The table below lists the density, formation energy and volume per atom of 12 crystals that contain tantalum. I calculated all values with SevenNet-0 in SevenNet 0.13.0.

| crystal | structure | density (g/cm³) | formation energy (eV/atom) | volume per atom (Å³) |
|---|---|---|---|---|
| Sr2ZrTaO6 | P4/mmm | 6.4 | -3.050 | 14.139 |
| Sr2TaBiO6 | P4/mmm | 7.1 | -2.348 | 15.556 |
| LiTaO2 | P6_3/mmc | 9.4 | -2.327 | 9.758 |
| Li2TaPO6 | R-3 | 5.9 | -2.327 | 9.110 |
| ScTaGe2O6 | Pmm2 | 5.7 | -2.256 | 13.695 |
| HfTa2Nb2N5 | I4mm | 11.9 | -1.210 | 11.137 |
| CsTaSe3 | P6_3mc | 5.5 | -1.005 | 33.161 |
| TaNb3N4 | Pmm2 | 9.7 | -1.001 | 11.056 |
| Ta2NbVN4 | Amm2 | 11.0 | -0.968 | 10.640 |
| Hf2TaNi2Si3 | Cm | 10.4 | -0.826 | 14.798 |
| TaNbTc2 | Heusler | 12.0 | -0.422 | 16.290 |
| TiTaC2 | R3m | 7.6 | -0.223 | 13.741 |

The volume per atom ranges from 9.110 Å³ for Li2TaPO6 to 33.161 Å³ for CsTaSe3. There is no clear tendency linking the formation energies and the volumes per atom of these crystals. Compare CsTaSe3 with TaNb3N4. With -1.005 eV/atom and -1.001 eV/atom, the two are almost alike in formation energy, yet the volume per atom is 33.161 Å³ for CsTaSe3 and 11.056 Å³ for TaNb3N4.

Whether all of these crystals can be made is not something these calculations reveal, and some exist only on paper.